### A comparison of shortest interatomic distance and width of the top valence band among elemental crystals

This section collects the shortest interatomic distance and width of the top valence band of 6 elemental crystals. Every value was obtained from r2SCAN calculations carried out in the unnamed code.

```
crystal,shortest distance (Å),top valence band width (eV)
C (diamond),1.54,8.75
B (R-3m),1.67,2.22
Si (P6_3/mmc),2.35,3.56
Si (diamond),2.36,4.00
Ge (diamond),2.46,4.01
Te (P3_121),2.83,2.25
```

No clear relation between the width of the top valence band and the shortest interatomic distance is apparent in this table. B and Te have almost the same width of the top valence band, 2.22 eV and 2.25 eV, yet their values of the shortest interatomic distance differ clearly, at 1.67 Å and 2.83 Å.